**Young's modulus, bulk modulus, Debye temperature and minimum optical phonon frequency of crystals of space group Pm-3m**

The table below gives Young's modulus, bulk modulus, Debye temperature and minimum optical phonon frequency for 9 crystals of space group Pm-3m. All values were obtained from PET-OMAD-S calculations carried out in UPET.

```json
[
  {"crystal": "Ti4CN3", "Young's modulus (GPa)": 448.89, "bulk modulus (GPa)": 280.25, "elastic Debye temperature (K)": 905.92, "min. optical phonon at Γ (cm⁻¹)": 267.0},
  {"crystal": "Hf4CN3", "Young's modulus (GPa)": 419.02, "bulk modulus (GPa)": 260.20, "elastic Debye temperature (K)": 512.40, "min. optical phonon at Γ (cm⁻¹)": 147.0},
  {"crystal": "HfTa3CN3", "Young's modulus (GPa)": 390.25, "bulk modulus (GPa)": 304.84, "elastic Debye temperature (K)": 478.87, "min. optical phonon at Γ (cm⁻¹)": -93.3},
  {"crystal": "Zr4CN3", "Young's modulus (GPa)": 352.30, "bulk modulus (GPa)": 231.55, "elastic Debye temperature (K)": 637.40, "min. optical phonon at Γ (cm⁻¹)": 198.0},
  {"crystal": "Ta3InC", "Young's modulus (GPa)": 157.51, "bulk modulus (GPa)": 201.86, "elastic Debye temperature (K)": 270.36, "min. optical phonon at Γ (cm⁻¹)": 138.1},
  {"crystal": "Cd3SnS4", "Young's modulus (GPa)": 83.85, "bulk modulus (GPa)": 73.75, "elastic Debye temperature (K)": 282.92, "min. optical phonon at Γ (cm⁻¹)": 52.1},
  {"crystal": "Sc3AlPb", "Young's modulus (GPa)": 77.81, "bulk modulus (GPa)": 50.73, "elastic Debye temperature (K)": 286.92, "min. optical phonon at Γ (cm⁻¹)": 31.1},
  {"crystal": "GaCd3N", "Young's modulus (GPa)": 42.03, "bulk modulus (GPa)": 73.47, "elastic Debye temperature (K)": 179.76, "min. optical phonon at Γ (cm⁻¹)": 15.5},
  {"crystal": "Zn3GaN", "Young's modulus (GPa)": 33.17, "bulk modulus (GPa)": 97.83, "elastic Debye temperature (K)": 185.08, "min. optical phonon at Γ (cm⁻¹)": -73.0}
]
```

Among these crystals, Ti4CN3 has the highest minimum optical phonon frequency, 267.0 cm⁻¹, and HfTa3CN3 the lowest, -93.3 cm⁻¹. A higher minimum optical phonon frequency is mostly accompanied by a higher Debye temperature in this set, though not in every case.

Compared with HfTa3CN3, Ta3InC has a higher minimum optical phonon frequency (138.1 cm⁻¹ versus -93.3 cm⁻¹) but a Debye temperature that is lower (270.36 K versus 478.87 K), contrary to the general tendency. The minimum optical phonon frequency falls steadily through the series Ti4CN3 267.0 cm⁻¹, Zr4CN3 198.0 cm⁻¹, Hf4CN3 147.0 cm⁻¹, in which one element moves down its group. The 5 crystals that contain carbon have a mean minimum optical phonon frequency of 131.4 cm⁻¹, the others one of 6.4 cm⁻¹. Negative entries in the table of phonon frequencies correspond to imaginary frequencies. Their presence shows that the structure, as given, is not stable.